Crystals that contain niobium, calculated minimum direct gaps

The table lists minimum direct gaps for 12 crystals that contain niobium, calculated with HSE06 in VASP. Before these calculations, each structure was relaxed with PBE+D3(BJ). Mean atomic mass comes from the formula, not from the calculations.

| crystal | structure | minimum direct gap (eV) | mean atomic mass (u) |
|---|---|---|---|
| NaNbSb2O6 | P4mm | 2.17 | 46 |
| Nb3Br8 | R-3m | 0.17 | 83 |
| ScNbBr2N2 | Pmm2 | 1.78 | 54 |
| NbCl5 | P2_1/c | 3.32 | 45 |
| NbAlBr2N2 | Pm | 2.99 | 51 |
| TaNbMo2O11 | R3m | 3.75 | 43 |
| KNbSb2O6 | P4mm | 2.14 | 47 |
| NbBiSe2S2 | Pm | 0.62 | 87 |
| NbIBrO | C2 | 1.79 | 79 |
| ScNbCl8 | P2 | 2.64 | 42 |
| NbSe2Br2 | P-1 | 1.79 | 82 |
| LiNbSb2O6 | P4mm | 2.06 | 44 |

Of all entries, TaNbMo2O11 has the largest minimum direct gap (3.75 eV) and Nb3Br8 the smallest (0.17 eV). A higher mean atomic mass tends to go with a smaller minimum direct gap. Compare NbAlBr2N2 with LiNbSb2O6. With 51 u, NbAlBr2N2 has the higher mean atomic mass (against 44 u), yet its minimum direct gap of 2.99 eV is larger than the 2.06 eV of LiNbSb2O6. For Nb3Br8 and NbSe2Br2, mean atomic mass is nearly equal (83 u against 82 u), while minimum direct gap differs clearly (0.17 eV against 1.79 eV). One element changes down a group, yet the minimum direct gap rises at some steps and falls at others (LiNbSb2O6 2.06 eV, NaNbSb2O6 2.17 eV, KNbSb2O6 2.14 eV).